Below are 17 point defects in crystals that contain silver with their maximum gap near the Fermi level, change in volume per atom, maximum atomic spin moment and distance to the site's neighbours, each calculated in the unnamed plane-wave code using HSE06.

| crystal | crystal structure | defect | max. gap near the Fermi level (eV) | change in volume (%) | max. spin moment of an atom (μB) | mean distance to neighbours (Å) |
|---|---|---|---|---|---|---|
| ZnAg2SnS4 | I-42m | V-doped, cell of 32 atoms | 1.409 | −1.9 | 1.08 | 2.233 |
| Mg2AlAgS4 | I-42m | Cu-doped, cell of 40 atoms | 2.330 | −1.1 | 0.54 | 2.334 |
| InAg2BSe4 | I-4 | Ti-doped, cell of 32 atoms | 1.568 | −1.1 | 0.89 | 2.487 |
| GaAgSe2 | I-42d | P-doped, cell of 32 atoms | 0.738 | −1.0 | 0.33 | 2.396 |
| GaFe2AgTe4 | I-42m | Rh-doped, cell of 32 atoms | 1.198 | −0.5 | 3.60 | 2.654 |
| In4CuAg3Te8 | P-4 | Zr-doped, cell of 32 atoms | 0.632 | 0.2 | 0.64 | 2.818 |
| AgInTe2 | I-42d | Bi-doped, cell of 32 atoms | 0.498 | 0.4 | 0.33 | 2.914 |
| InAgSe2O8 | C2/m | N-doped, cell of 48 atoms | 1.869 | 0.5 | 0.49 | 1.701 |
| AlAgTe2 | I-42d | Bi-doped, cell of 32 atoms | 0.949 | 0.6 | 0.28 | 2.811 |
| ScV2AgO7 | C2 | W-doped, cell of 33 atoms | 2.193 | 0.7 | 0.76 | 1.788 |
| ZnAg2I4 | Pmn2_1 | Ga-doped, cell of 28 atoms | 1.399 | 1.1 | 0.29 | 2.819 |
| AgCSN | Pnnm | Sb-doped, cell of 64 atoms | 1.961 | 1.6 | 0.13 | 2.107 |
| Cs3K2AgSb2 | R-3m | Cd-doped, cell of 32 atoms | 1.137 | 1.7 | 0.03 | 2.717 |
| Ag3AsS4 | Pmn2_1 | Br-doped, cell of 32 atoms | 0.729 | 1.9 | 0.18 | 2.799 |
| ZnAg2SiS4 | Pc | In-doped, cell of 32 atoms | 1.534 | 2.4 | 0.24 | 2.639 |
| GaAgO2 | Pna2_1 | P-doped, cell of 32 atoms | 0.952 | 2.6 | 0.29 | 2.303 |
| ZnAg2SiO4 | Pc | As-doped, cell of 32 atoms | 0.877 | 3.7 | 0.25 | 2.351 |

The maximum atomic spin moment is largest for Rh-doped GaFe2AgTe4, at 3.60 μB, and smallest for Cd-doped Cs3K2AgSb2, at 0.03 μB. A larger change in volume per atom mostly comes with a smaller maximum atomic spin moment. Exceptions exist, among them W-doped ScV2AgO7 and P-doped GaAgSe2. The change in volume per atom of W-doped ScV2AgO7 is larger (0.7 % versus −1.0 %), while its maximum atomic spin moment is larger (0.76 μB versus 0.33 μB).